We begin with a table of 13 films with (11-20) faces. It shows the ionisation energy and minimum direct gap of each crystal, calculated in CP2K with PBE+D4. The geometry of each crystal was fixed in advance by a relaxation with PBEsol.

| crystal | crystal structure | film | ionisation energy (eV) | minimum direct gap (eV) |
|---|---|---|---|---|
| BaCa2S3(11-20) | P-3m1 | 4.1 Å | 4.7 | 2.9 |
| GaInSb2(11-20) | R3m | 8.9 Å | 4.5 | 0.9 |
| InAlN2(11-20) | P3m1 | 9.9 Å | 5.3 | 1.1 |
| AlInTeC(11-20) | R3m | 3.6 Å | 5.0 | 1.2 |
| AlBiO3(11-20) | R3c | 5.4 Å | 4.3 | 2.5 |
| GaAs(11-20) | wurtzite | 8.0 Å | 5.0 | 1.6 |
| Ga2AsP(11-20) | P3m1 | 3.9 Å | 5.6 | 1.9 |
| CaSb2O6(11-20) | P-31m | 5.3 Å | 7.2 | 1.8 |
| In2AsN(11-20) | P3m1 | 5.8 Å | 4.9 | 0.6 |
| CsRbH2(11-20) | R-3m | 6.4 Å | 2.9 | 2.0 |
| MgZnSe2(11-20) | P3m1 | 6.1 Å | 6.0 | 2.5 |
| GaAlN2(11-20) | R3m | 6.3 Å | 5.7 | 2.2 |
| LiAgF2(11-20) | P6_3/mmc | 5.9 Å | 6.3 | 2.0 |

In this table, minimum direct gap and ionisation energy show no clear relation to each other. Of the crystals in the table, CaSb2O6(11-20) has the highest ionisation energy, 7.2 eV, and CsRbH2(11-20) has the lowest, 2.9 eV.